# A survey of Debye temperature and entropy at 298 K in crystals of space group P4/mmm

Using Quantum ESPRESSO with PBEsol, the Debye temperature and entropy at 298 K were calculated for 18 crystals of space group P4/mmm, and the results are gathered in the table. The mean atomic mass is not a calculated result but follows directly from the chemical formula.

```
crystal  elastic Debye temperature (K)  mean atomic mass (u)  entropy at 298 K (J/(K·mol of atoms))
TiGaN2                          734.31                    36                                   18.6
TiTaCN                          687.27                    64                                   18.0
HfTiCN                          679.89                    63                                   17.2
HfTaC2                          575.90                    96                                   19.8
VPd                             467.44                    79                                   31.0
ZrInN2                          465.11                    59                                   23.5
Al2CuRh                         454.78                    55                                   28.2
ScAlRh2                         444.89                    69                                   27.6
YScS2                           430.40                    49                                   28.9
NbAlIr2                         421.27                   126                                   31.0
ScAlIn2                         305.94                    75                                   35.9
La2AsP                          302.20                    96                                   36.0
RbKF2                           267.30                    41                                   37.5
La2TeS                          243.44                   109                                   41.0
CsRbF2                          190.91                    64                                   44.6
CsRbCl2                         150.62                    72                                   50.8
CsRbBr2                         123.52                    95                                   57.0
CsRbI2                          100.47                   118                                   61.7
```

Broadly, crystals with a higher Debye temperature tend to have a lower entropy at 298 K. Still, there are departures from the trend, such as VPd and ScAlRh2. Here VPd has the higher Debye temperature, at 467.44 K against 444.89 K, while its entropy at 298 K is higher, at 31.0 J/(K·mol of atoms) against 27.6 J/(K·mol of atoms). When a single element is replaced by the next heavier member of its group, the entropy at 298 K increases each time (CsRbF2 44.6 J/(K·mol of atoms), CsRbCl2 50.8 J/(K·mol of atoms), CsRbBr2 57.0 J/(K·mol of atoms), CsRbI2 61.7 J/(K·mol of atoms)). At one end of the range sits CsRbI2, with an entropy at 298 K of 61.7 J/(K·mol of atoms). At the other end is HfTiCN, with 17.2 J/(K·mol of atoms).